Formation energy, bulk modulus and Debye temperature of crystals of three elements

Here we turn to 6 crystals of three elements, whose formation energy, bulk modulus and Debye temperature were calculated with MACE-MPA-0. All calculations were made in MACE 0.3.16, and the table below sets out the results.

| crystal | structure | formation energy (eV/atom) | bulk modulus (GPa) | elastic Debye temperature (K) |
|---|---|---|---|---|
| VInSe4 | P2_1/c | -0.412 | 58.64 | 240.26 |
| NbMo2N3 | P-3m1 | -0.565 | 379.66 | 697.42 |
| InAlN2 | P-4m2 | -0.653 | 156.31 | 519.92 |
| HfCr3N4 | Cmmm | -0.748 | 208.68 | 477.48 |
| ScAl3N4 | Pm-3m | -1.270 | 222.02 | 956.44 |
| GaSbO4 | P3_121 | -1.566 | 24.78 | 220.12 |

One looks in vain here for a clear link between the formation energy and the bulk modulus. The formation energy spans a range from -1.566 eV/atom for GaSbO4 up to -0.412 eV/atom for VInSe4.